Point defects in crystals that contain antimony and their outward shift of the neighbours, defect formation energy and maximum shift of a host atom

PBE calculations performed in VASP provide the outward shift of the neighbours, defect formation energy and maximum shift of a host atom of the 12 point defects in crystals that contain antimony collected here.

```
crystal      crystal structure                                                                        defect  mean outward shift of neighbours (Å)  defect formation energy (eV)  max. shift of a host atom (Å)
AlGa4InSb6                P3m1                             Sb-on-Ga antisite (site 4 of 4), cell of 36 atoms                                  0.25                          1.47                           0.26
Ga3SbS4                 I4/mmm                              S-on-Ga antisite (site 1 of 2), cell of 32 atoms                                  0.16                          1.22                           0.32
In5SbP4                    R3m                             Sb-on-In antisite (site 5 of 5), cell of 30 atoms                                  0.12                          1.79                           0.17
CsBaSb4                     Pm                                           Cs-on-Ba antisite, cell of 36 atoms                                  0.12                          1.90                           0.29
Sb4Te5Se                     –            Se-on-Sb antisite (next to 1 Se and 5 Te), sheet, cell of 20 atoms                                  0.11                          0.97                           0.77
Al4SbAs3                 P-43m                                           Al-on-As antisite, cell of 32 atoms                                  0.09                          3.14                           0.19
BiSbSe3                      –                                           Bi vacancy, sheet, cell of 19 atoms                                  0.05                          2.89                           0.27
MgSb2O6               P4_2/mnm                                                  Mg vacancy, cell of 35 atoms                                  0.05                          9.65                           0.06
BiSb3Te3Se3                 P1                            Sb-on-Te antisite (next to 3 Sb), cell of 30 atoms                                 -0.12                          0.72                           0.19
GaInSbP                   P3m1  P-on-In antisite, −2.4% biaxial strain in the (0001) plane, cell of 36 atoms                                 -0.14                          1.92                           0.28
AlIn2SbAs2                Imm2                                           As-on-Sb antisite, cell of 30 atoms                                 -0.14                         -0.46                           0.15
GaInSb2                    R3m                   Ga-on-Sb antisite (next to 1 Ga and 3 In), cell of 28 atoms                                 -0.16                          1.13                           0.20
```

With 9.65 eV, the Mg vacancy in MgSb2O6 has the highest defect formation energy of all entries, whereas the defect formation energy of the As-on-Sb antisite in AlIn2SbAs2, -0.46 eV, is the lowest. Neither a rising nor a falling trend of the defect formation energy with the outward shift of the neighbours can be identified in these data. The pure elements serve as the reference for the exchanged atoms, and all defects are neutral.